Calculations were carried out with MACE 0.3.16 at the MACE-MPA-0 level for 10 crystals of space group Im-3. The formation energy and lattice parameter a obtained are listed below. The column for the mean atomic mass is given by the formula and does not depend on the calculations.

| crystal | formation energy (eV/atom) | a (Å) | mean atomic mass (u) |
|---|---|---|---|
| Ti4Zn3SnO12 | −2.44 | 7.5540 | 34.9 |
| LaFe4P12 | −0.62 | 7.8248 | 43.2 |
| LaFe4As12 | −0.40 | 8.3311 | 74.2 |
| LaOs4Sb12 | −0.20 | 9.4052 | 138.9 |
| EuOs4Sb12 | −0.15 | 9.4027 | 139.6 |
| Al12Mo | −0.13 | 7.5318 | 32.3 |
| CaOs4Sb12 | −0.12 | 9.3861 | 133.1 |
| MnAl12 | −0.10 | 7.4253 | 29.1 |
| Al12W | −0.08 | 7.5425 | 39.0 |
| TaAl12 | −0.08 | 7.5927 | 38.8 |

Among the crystals listed, the lattice parameter a is largest for LaOs4Sb12, at 9.4052 Å, and smallest for MnAl12, at 7.4253 Å. Where the lattice parameter a is larger, the mean atomic mass is mostly higher too. A departure from this tendency is seen for Ti4Zn3SnO12 and Al12W. Although the lattice parameter a of Ti4Zn3SnO12 (7.5540 Å) is larger than that of Al12W (7.5425 Å), its mean atomic mass is lower, at 34.9 u against 39.0 u. The mean lattice parameter a is 9.3980 Å for the 3 crystals that contain osmium and 7.6860 Å for those that do not.